Below are calculated values of elastic constant C44 and Young's modulus for 11 crystals that contain copper. All calculations used PBEsol in the unnamed plane-wave code.

| crystal | C44 (GPa) | Young's modulus (GPa) |
|---|---|---|
| YInCu2 (Heusler) | 50.6 | 112.58 |
| AlCuWMo (F-43m) | 101.2 | 126.14 |
| TiCuRu2 (P4/mmm) | 155.8 | 222.37 |
| Ti2CuMo (Heusler) | 78.5 | 177.51 |
| CuPd2Sn (P4/mmm) | 65.8 | 144.81 |
| Ni5CuSn6 (P-3m1) | 80.9 | 132.43 |
| BeCu2GeTe4 (I-4) | 37.8 | 74.61 |
| Ni2CuO4 (spinel) | 65.9 | 126.27 |
| CuRu3 (P4/mmm) | 191.3 | 359.09 |
| Cu6RhIr (P-6m2) | 45.1 | 109.91 |
| MgCu2SiSe4 (I-42m) | 33.2 | 64.90 |

The elastic constant C44 and the Young's modulus tend to rise together. Where the elastic constant C44 is higher, the Young's modulus is mostly higher. The tendency does not hold for AlCuWMo and CuPd2Sn. Although AlCuWMo has the higher elastic constant C44, 101.2 GPa against 65.8 GPa, its Young's modulus of 126.14 GPa is lower than the 144.81 GPa of CuPd2Sn. The elastic constant C44 ranges from 33.2 GPa for MgCu2SiSe4 to 191.3 GPa for CuRu3.